**Calculated surface energy and electron affinity of films with (100) faces that contain oxygen**

For 16 films with (100) faces that contain oxygen, surface energy and electron affinity were computed at the r2SCAN level using the unnamed code and are summarized in the table.

```
crystal            crystal structure    film  surface energy (J/m²)  electron affinity (eV)
GeO2(100)                     rutile  17.7 Å                  1.188                     6.0
ZrTi3O8(100)                    Cmmm   9.7 Å                  1.015                     5.7
TiO2(100)                     P2_1/c  14.1 Å                  1.326                     5.2
TaVO5(100)                    Pmn2_1   7.5 Å                  0.522                     4.8
NbAlO4(100)                     P2_1   4.9 Å                  1.112                     4.4
Li3SbO4(100)                  I4/mmm   6.2 Å                  0.778                     3.8
CeO2(100)                   I4_1/amd   8.5 Å                  0.734                     3.6
SrTiO3(100)                   I4/mcm  11.0 Å                  1.176                     3.6
SiO2(100)                     rutile   8.5 Å                  1.334                     3.4
AlGaO3(100)                     C2/m  17.9 Å                  0.633                     3.3
Sr2ZnCu2S2O2(100)             I4/mmm   6.0 Å                  0.891                     3.1
SrZrTiPbO6(100)                  I-4   8.6 Å                  1.173                     3.1
LaZnPO(100)                   P4/nmm   6.0 Å                  1.059                     3.0
ZrGeO4(100)                     C2/m  16.9 Å                  0.683                     2.9
Sr2ZrSnO6(100)                P4/mbm   5.8 Å                  1.152                     2.3
KLaTiO4(100)                  P4/nmm   9.5 Å                  0.942                     1.7
```

Surface energy and electron affinity show no systematic correlation here. GeO2(100) and SrZrTiPbO6(100) have nearly equal surface energy (1.188 J/m² and 1.173 J/m²) but clearly different electron affinity (6.0 eV and 3.1 eV). The largest electron affinity is found for GeO2(100), the smallest electron affinity for KLaTiO4(100).